# Density of states near the Fermi level and Fermi velocity of crystals of the WC type

Calculations with r2SCAN+D3(BJ) in GPAW give the density of states near the Fermi level and Fermi velocity of the 7 crystals of the WC type shown in the table. Note on the columns: the mean atomic mass is obtained from the formula, not from the calculations.

| crystal | mean atomic mass (u) | DOS within 0.2 eV of the Fermi level (states/eV per atom) | mean Fermi velocity (×10⁵ m/s) |
|---|---|---|---|
| BN | 12 | 0.2 | 9.200 |
| SiC | 20 | 0.3 | 11.449 |
| AlP | 29 | 0.3 | 12.381 |
| GeC | 42 | 0.3 | 10.563 |
| MoN | 55 | 0.5 | 6.419 |
| AlAg | 67 | 0.2 | 10.007 |
| ZnCd | 89 | 0.2 | 12.739 |

At one end of the Fermi velocity range stands ZnCd with 12.739 ×10⁵ m/s. At the other end stands MoN with 6.419 ×10⁵ m/s. Within this set, the density of states near the Fermi level does not follow the Fermi velocity in any clear way.